Below are 13 crystals that contain oxygen with their maximum zone-centre phonon frequency without LO shift, mean nearest-neighbour distance and minimum optical phonon frequency, all calculated with rigid-ion Morse using LAMMPS 22 Jul 2025.

```
crystal    structure  max. phonon at Γ, no LO shift (cm⁻¹)  mean nearest-neighbour distance (Å)  min. optical phonon at Γ (cm⁻¹)
SnSiO4          C2/c                               1058.46                                1.707                           -36.17
TiSiO4        C222_1                               1057.47                                1.663                            19.14
Al2SiGeO7         Cm                               1054.16                                1.679                           -73.96
ZnSiO3           R32                                919.95                                1.853                           146.06
Zr3GeO8         Amm2                                900.36                                2.043                          -178.69
CaTiO3        I4/mcm                                898.89                                2.046                           -94.69
TiSiO4         I-4m2                                851.15                                1.843                           249.53
ZnSnO3           R-3                                755.57                                2.013                           128.87
CaZn5O6           R3                                706.87                                1.981                           108.86
CaZn3O4         C2/m                                686.73                                2.086                           126.76
Ca3ZnO4        P-6m2                                677.80                                2.217                          -101.74
Mg3Zn2O5        C2/m                                665.16                                2.096                           147.44
Ba2MgO3        P-3m1                                517.76                                2.492                           -60.49
```

At 1058.46 cm⁻¹, the maximum zone-centre phonon frequency without LO shift of SnSiO4 is the highest. At 517.76 cm⁻¹, that of Ba2MgO3 is the lowest. Crystals with a larger mean nearest-neighbour distance mostly have a lower maximum zone-centre phonon frequency without LO shift. CaTiO3 breaks this tendency: its mean nearest-neighbour distance is larger than that of CaZn5O6 (2.046 Å against 1.981 Å), yet its maximum zone-centre phonon frequency without LO shift is higher (898.89 cm⁻¹ against 706.87 cm⁻¹). The mean maximum zone-centre phonon frequency without LO shift is 988.24 cm⁻¹ among the 5 crystals that contain silicon and 726.14 cm⁻¹ among the rest. Where a frequency in the table is negative, it is imaginary, so the structure cannot be stable in this form.